# Table of distance to the site's neighbours and change in volume per atom for point defects in crystals that contain cobalt

The data set covers 17 point defects in crystals that contain cobalt. For each of them the table gives the distance to the site's neighbours and change in volume per atom, calculated with PBEsol in VASP.

| crystal | crystal structure | defect | mean distance to neighbours (Å) | change in volume (%) |
|---|---|---|---|---|
| CoCuSn2 | P-3m1 | 16.7% Zn | 2.6811 | 2.1 |
| Al5Co2 | P6_3/mmc | Hg-doped, cell of 28 atoms | 2.6495 | 2.4 |
| CoNiSiGe | Pmn2_1 | 25% Ga | 2.6042 | 4.5 |
| CoNiPd | P3m1 | 25% Mn | 2.5795 | 1.4 |
| TaNbAlCo | F-43m | Mn-doped, cell of 32 atoms | 2.5543 | −1.8 |
| Co2NiAg | P3m1 | 25% Cu | 2.5425 | 0.8 |
| NbCoPb | half-Heusler | W-doped, cell of 24 atoms | 2.5366 | −0.4 |
| CoNi2Cu3 | P3m1 | 12.5% Ga | 2.5082 | 1.3 |
| CoNi2PtSi4 | Pm | 25% Ga | 2.4951 | 2.5 |
| Fe2Co3Cu3 | P-4m2 | 16.7% Ni | 2.4841 | 0.0 |
| FeCo2Ni | P4/mmm | 25% Cu | 2.4683 | 0.0 |
| ZrCo2 | cubic Laves | W-doped, cell of 24 atoms | 2.4333 | 2.7 |
| VCoNiSi3 | R3m | Ta-doped, cell of 24 atoms | 2.3762 | 1.8 |
| Al2CoNi3 | P4mm | Si-doped, cell of 24 atoms | 2.3470 | −1.1 |
| Co2NiSi6 | P-3m1 | 4.17% As | 2.3191 | 0.7 |
| MgCo2S4 | spinel | P-doped, cell of 28 atoms | 2.2869 | 0.3 |
| Al2CoO4 | spinel | Au-doped, cell of 28 atoms | 2.1244 | 3.1 |

In this table CoNiSiGe with 25% Ga reaches the largest change in volume per atom, 4.5 %, while Mn-doped TaNbAlCo has the smallest change in volume per atom, −1.8 %. Across this table, the distance to the site's neighbours shows no clear dependence on the change in volume per atom. I split the table into the 4 crystals that contain silicon and the others. The mean change in volume per atom is 2.4 % for the first group and 0.8 % for the second.